Below are mean nearest-neighbour distance and formation energy of 15 crystals that contain nitrogen. None of the values is measured. They were computed in the unnamed plane-wave code with PBEsol. Mean atomic mass comes from the chemical formula, not from the calculations.

```
crystal            mean atomic mass (u)  mean nearest-neighbour distance (Å)  formation energy (eV/atom)
Hf5C2N3 (R-3m)                     95.8                                 2.26                       -1.58
Ag5Br2N (R-3m)                     89.1                                 2.51                        0.32
Hf5Cr2WN8 (Cm)                     80.8                                 2.16                       -1.11
WMoSiN (Pmm2)                      80.5                                 2.25                       -0.23
TaNb7C2N2 (Pm)                     73.6                                 2.16                       -0.77
NbCrW2N4 (P3m1)                    71.1                                 2.12                       -0.67
Sr6TeCN2 (P4/mmm)                  69.3                                 2.70                       -0.40
Zr2HfN3 (Cm)                       67.2                                 2.26                       -1.88
LuCN (C2/m)                        67.0                                 1.67                       -0.57
SrTaNO2 (Ama2)                     62.9                                 2.11                       -2.50
Zr3C2N (P6_3/mcm)                  52.0                                 2.30                       -1.15
Ca2TaN3 (C2/m)                     50.5                                 2.20                       -1.36
Zr2VMo2N5 (R3m)                    49.5                                 2.14                       -1.07
B2SbN (P3m1)                       39.3                                 1.78                        0.72
InBN2 (P-3m1)                      38.4                                 1.60                        0.42
```

For formation energy, B2SbN leads with 0.72 eV/atom. SrTaNO2 comes last with -2.50 eV/atom. Knowing the formation energy of a crystal here says little about its mean nearest-neighbour distance. Of the crystals listed, 3 contain tantalum. On average, their formation energy is -1.54 eV/atom. For the others it is -0.60 eV/atom.

Whether each crystal can be made is not shown here. Some are purely hypothetical.